## Distance to the site's neighbours and change in volume per atom in a set of point defects in crystals that contain selenium

The table below lists the distance to the site's neighbours and change in volume per atom of 11 point defects in crystals that contain selenium, all of which were calculated with PET-OMat-S+D3(BJ) in UPET 0.3.1.

| crystal | crystal structure | defect | mean distance to neighbours (Å) | change in volume (%) |
|---|---|---|---|---|
| SiSe2 | Ibam | P-doped, cell of 36 atoms | 2.2143 | -1.2 |
| Mo4SeS7 | P3m1 | Fe-doped, cell of 48 atoms | 2.3749 | -0.6 |
| GaSe | P6_3mc | 4.17% Fe | 2.4124 | -0.3 |
| MoSe2 | P6_3/mmc | Fe-doped, −2% biaxial strain in the (0001) plane, cell of 24 atoms | 2.4398 | -0.6 |
| AlCdAsSe | R3m | Ga-doped, cell of 28 atoms | 2.4848 | 0.2 |
| ScSbTeSe2 | R3m | S-doped, cell of 35 atoms | 2.4903 | -1.0 |
| SnSeS | P3m1 | 8.33% P | 2.6007 | -1.3 |
| In4Se3S | P3m1 | As-doped, cell of 32 atoms | 2.6028 | -0.3 |
| WMoSe4 | P-6m2 | In-doped, cell of 24 atoms | 2.6919 | 3.0 |
| TeSe5 | C2 | 5% Sb | 2.7010 | -1.7 |
| InSe | R3m | Cd-doped, cell of 28 atoms | 2.7042 | -0.2 |

The change in volume per atom ranges from -1.7 % for TeSe5 with 5% Sb, which has the smallest change in volume per atom, up to 3.0 % for In-doped WMoSe4, which has the largest change in volume per atom. In this table, the change in volume per atom and the distance to the site's neighbours do not seem to be related in any clear way. Taking only the 3 crystals that contain molybdenum, the mean change in volume per atom is 0.6 %, while for the remaining crystals it is -0.7 %.